**Crystals of space group I4/mcm that contain oxygen: calculated minimum optical phonon frequency and effective electron mass**

We collect here the minimum optical phonon frequency and effective electron mass of 8 crystals of space group I4/mcm that contain oxygen. Each value was computed with PBE using VASP 6.6.1.

| crystal | min. optical phonon at Γ (cm⁻¹) | electron mass (mₑ) |
|---|---|---|
| AlInO3 | -261.9 | 0.2 |
| GaBiO3 | -190.6 | 0.3 |
| MgHfO3 | -275.7 | 0.3 |
| SrTiO3 | -132.3 | 0.6 |
| SrZrO3 | -88.1 | 0.7 |
| MgTiO3 | -254.5 | 0.8 |
| LaLuO3 | -206.4 | 1.0 |
| ScAlO3 | -281.6 | 1.2 |

The effective electron mass varies without a clear dependence on the minimum optical phonon frequency.

A negative value in the phonon table marks an imaginary frequency. Its presence means that this form of the structure is not stable.